The maximum zone-centre phonon frequency without LO shift and minimum direct gap of crystals that contain zirconium from calculation

The table below collects the maximum zone-centre phonon frequency without LO shift and minimum direct gap of 13 crystals that contain zirconium, all of which were calculated at the r2SCAN+D3(BJ) level with the unnamed plane-wave code.

| crystal | max. phonon at Γ, no LO shift (cm⁻¹) | minimum direct gap (eV) |
|---|---|---|
| Lu2Zr2O7 (Fd-3m) | 794 | 2.9 |
| ZrSiO4 (I4_1/amd) | 1020 | 5.5 |
| ZrSnSe2S2 (P3m1) | 330 | 1.6 |
| ZrGeO4 (Cmmm) | 814 | 2.0 |
| ZrO2 (I4_1/amd) | 624 | 4.7 |
| ZrTiSe2S2 (P3m1) | 346 | 0.4 |
| Zr3SeS5 (R3) | 324 | 1.6 |
| ZrSnS4 (P-3m1) | 360 | 2.0 |
| ZrTiS4 (P-3m1) | 374 | 0.6 |
| ZrSe2 (R3m) | 253 | 1.1 |
| ZrSnSe4 (P-3m1) | 263 | 1.3 |
| Sc2Zr2O7 (Fd-3m) | 809 | 2.3 |
| Zr3HfS8 (P-4m2) | 388 | 1.2 |

The data suggest that the maximum zone-centre phonon frequency without LO shift is generally higher in crystals whose minimum direct gap is larger. One pair that goes against it is Zr3SeS5 and ZrTiS4. Although Zr3SeS5 has the larger minimum direct gap, 1.6 eV compared with 0.6 eV, its maximum zone-centre phonon frequency without LO shift of 324 cm⁻¹ is lower than the 374 cm⁻¹ of ZrTiS4. The highest maximum zone-centre phonon frequency without LO shift in the set belongs to ZrSiO4 (1020 cm⁻¹), and the lowest to ZrSe2 (253 cm⁻¹). Those 5 crystals in the table that contain oxygen show a mean maximum zone-centre phonon frequency without LO shift of 812 cm⁻¹, the rest one of 330 cm⁻¹.